# Crystals of space group I4/mmm: lattice parameter a and elastic constant C13

The table below lists the lattice parameter a and elastic constant C13 of 14 crystals of space group I4/mmm, calculated with HSE06 in the unnamed code. It should be kept in mind that the mean atomic mass follows from the formula and is therefore not an outcome of the calculations.

| crystal | a (Å) | C13 (GPa) | mean atomic mass (u) |
|---|---|---|---|
| Ti3C2N | 3.0192 | 140.16 | 30.27 |
| Ti3VC4 | 4.2513 | 138.32 | 30.32 |
| V2Al | 3.0967 | 102.56 | 42.96 |
| TiCo2Si2 | 3.6164 | 131.23 | 44.38 |
| Zr2N2O | 3.9987 | 128.58 | 45.29 |
| Zr3C2N | 3.2868 | 112.86 | 51.95 |
| Al4Co2AgRu | 3.9952 | 126.89 | 54.34 |
| V2In | 3.1600 | 91.85 | 72.23 |
| NbAl5Ir2 | 4.0259 | 97.82 | 76.53 |
| Nb2V | 3.1648 | 149.04 | 78.92 |
| Hf3C2N | 3.2537 | 111.44 | 95.58 |
| InNiSn | 4.3747 | 47.90 | 97.41 |
| TaNbGe | 3.8128 | 126.29 | 115.50 |
| NbPt2 | 3.3854 | 175.07 | 161.02 |

The mean atomic mass does not appear to follow the elastic constant C13 in any consistent way across this set of crystals. In the sequence Ti3C2N 140.16 GPa, Zr3C2N 112.86 GPa, Hf3C2N 111.44 GPa, where only one element changes down a group, each step brings a fall in the elastic constant C13.